I calculated the effective hole mass, lattice parameter a and effective electron mass of 9 crystals of space group Pm that contain selenium with PBE+D3(BJ), using GPAW, and the values are collected in the table below.

```
crystal         hole mass (mₑ)   a (Å)  electron mass (mₑ)
Al8Te3Se3S2              0.332  6.5874                 0.6
W3MoTe2Se4S2             0.924  5.6945                 0.6
Al5Ga3Te3Se3S2           0.305  6.6206                 0.5
AlGa3In4Se4S4            0.272  6.6021                 0.1
Bi4Te3Se2S               0.143  7.3511                 0.1
Bi2TeSeS                 0.184  7.2071                 0.2
Ga4Te2SeS                0.233  6.7027                 0.3
Mo4Te3Se2S3              1.403  5.6831                 0.5
ScSb3Te4Se2              0.141  7.2181                 0.3
```

The spread in lattice parameter a is set by Bi4Te3Se2S, at 7.3511 Å, and Mo4Te3Se2S3, at 5.6831 Å. There is a loose tendency for crystals with a larger lattice parameter a to have a smaller effective hole mass. An exception I noticed is Al5Ga3Te3Se3S2: its lattice parameter a of 6.6206 Å is above the 6.6021 Å of AlGa3In4Se4S4, but its effective hole mass, 0.305 mₑ, is larger than the 0.272 mₑ I get for AlGa3In4Se4S4.